Here are 16 films that contain silicon, each with its density of states near the Fermi level and work function. The numbers come from calculations with optB88-vdW, run in SIESTA. These calculations start from structures relaxed with PBEsol.

| crystal | crystal structure | film | DOS within 0.2 eV of the Fermi level (states/eV per atom) | work function (eV) |
|---|---|---|---|---|
| LaYSi(100) | I4/mmm | 6.7 Å | 1.41 | 2.6 |
| LaFeSi(100) | – | 8 Å, La at the surface | 1.18 | 3.0 |
| Ti2SiGe(010) | P-6m2 | 7.0 Å | 1.05 | 3.3 |
| CoRuSi2(100) | P2_1 | 4.6 Å | 0.93 | 4.7 |
| ZrFe2Si2(100) | I4/mmm | 7.6 Å | 0.86 | 4.5 |
| HfTiSi2Ge2(110) | F222 | 8.6 Å | 0.61 | 4.0 |
| TiPdSi2(010) | Pmc2_1 | 14.3 Å | 0.58 | 4.7 |
| NiPtSiGe(010) | P2_1/m | 5.3 Å | 0.55 | 4.8 |
| CoPtSiGe(010) | Pmc2_1 | 6.0 Å | 0.55 | 4.6 |
| PdPtSiGe(100) | Pmn2_1 | 5.4 Å | 0.49 | 4.7 |
| PtSi(100) | Pnma | 11.1 Å | 0.29 | 5.0 |
| WMoSi4(010) | Cmmm | 15.7 Å | 0.28 | 4.5 |
| PdPtSi(100) | C2/m | 6.5 Å | 0.27 | 4.7 |
| Si2Ge2SnC(100) | Imm2 | 7.2 Å | 0.27 | 4.8 |
| Si5Ge3C2(100) | I-4m2 | 7.2 Å | 0.19 | 4.8 |
| SiP2(001) | Pa-3 | 11.4 Å | 0.08 | 5.1 |

At the top of the density of states near the Fermi level scale sits LaYSi(100), with 1.41 states/eV per atom. At the bottom sits SiP2(001), with 0.08 states/eV per atom. There is a clear tendency here. The work function is usually smaller when the density of states near the Fermi level is higher. CoRuSi2(100) and WMoSi4(010) go against this tendency. CoRuSi2(100) has the higher density of states near the Fermi level, 0.93 states/eV per atom against 0.28 states/eV per atom. Yet its work function is larger, 4.7 eV against 4.5 eV.